For 17 crystals of space group P2_1, mean nearest-neighbour distance, Young's modulus and bulk modulus were computed with SevenNet-l3i5, using SevenNet, and are collected below.

<table>
<tr><th>crystal</th><th>mean nearest-neighbour distance (Å)</th><th>Young's modulus (GPa)</th><th>bulk modulus (GPa)</th></tr>
<tr><td>NiRuSi2</td><td>2.39</td><td>170</td><td>214.26</td></tr>
<tr><td>NiPdPt2Ge4</td><td>2.47</td><td>78</td><td>128.18</td></tr>
<tr><td>MnFeGe2</td><td>2.40</td><td>137</td><td>153.73</td></tr>
<tr><td>TiSiN2O</td><td>1.72</td><td>114</td><td>111.51</td></tr>
<tr><td>MnReGe2</td><td>2.47</td><td>151</td><td>145.77</td></tr>
<tr><td>WMoO6</td><td>1.83</td><td>112</td><td>53.01</td></tr>
<tr><td>Ru2SiGe</td><td>2.42</td><td>133</td><td>143.89</td></tr>
<tr><td>PdRuSi2</td><td>2.47</td><td>125</td><td>213.24</td></tr>
<tr><td>YAlInN3</td><td>2.02</td><td>137</td><td>139.10</td></tr>
<tr><td>CoPdGe2</td><td>2.40</td><td>63</td><td>111.60</td></tr>
<tr><td>AlGaInN3</td><td>1.96</td><td>206</td><td>158.84</td></tr>
<tr><td>Ru4Si3Ge</td><td>2.40</td><td>149</td><td>145.42</td></tr>
<tr><td>NiRuGe2</td><td>2.43</td><td>104</td><td>140.10</td></tr>
<tr><td>GaCo2As</td><td>2.35</td><td>113</td><td>152.71</td></tr>
<tr><td>FeCoSn2</td><td>2.64</td><td>97</td><td>144.41</td></tr>
<tr><td>YScAlN3</td><td>2.00</td><td>130</td><td>128.72</td></tr>
<tr><td>CoIrSi2</td><td>2.41</td><td>151</td><td>233.99</td></tr>
</table>

There is a general tendency for a higher bulk modulus to come with a higher Young's modulus. Compared with YAlInN3, GaCo2As has a higher bulk modulus, 152.71 GPa against 139.10 GPa, and nevertheless a lower Young's modulus, 113 GPa against 137 GPa.

The highest bulk modulus in the table belongs to CoIrSi2 (233.99 GPa), the lowest bulk modulus to WMoO6 (53.01 GPa). Those that contain silicon, 6 in number, average a bulk modulus of 177.05 GPa. For the other crystals the mean is 132.38 GPa.